Table of crystals of space group R-3m that contain nitrogen with their volume per atom and density of states near the Fermi level

The table lists the volume per atom and density of states near the Fermi level of 8 crystals of space group R-3m that contain nitrogen, calculated with SCAN+rVV10 in VASP. We take the mean atomic mass from the chemical formula. No calculation is needed for it.

| crystal | volume per atom (Å³) | DOS within 0.2 eV of the Fermi level (states/eV per atom) | mean atomic mass (u) |
|---|---|---|---|
| Zr2Ti2C3N | 11.4 | 0.22 | 41.03 |
| Zr2V2C3N | 10.8 | 0.51 | 41.80 |
| Zr2Mo2C3N | 11.5 | 0.35 | 53.05 |
| HfTiN2 | 10.5 | 0.38 | 63.59 |
| Zr2Hf2C3N | 12.4 | 0.14 | 73.68 |
| YHfN2 | 12.7 | 0.21 | 73.85 |
| ZrHfN2 | 11.7 | 0.30 | 74.43 |
| LaHfN2 | 14.0 | 0.26 | 86.35 |

- The mean atomic mass and the volume per atom tend to rise together: a higher mean atomic mass usually comes with a larger volume per atom.
- Compare HfTiN2 with Zr2Ti2C3N: the mean atomic mass is 63.59 u for HfTiN2 and 41.03 u for Zr2Ti2C3N, while the volume per atom is 10.5 Å³ and 11.4 Å³. So the crystal with the higher mean atomic mass here has the smaller volume per atom.
- The smallest volume per atom belongs to HfTiN2 (10.5 Å³), the largest volume per atom to LaHfN2 (14.0 Å³).
- The 5 crystals that contain hafnium have a mean volume per atom of 12.3 Å³, the others a mean of 11.2 Å³.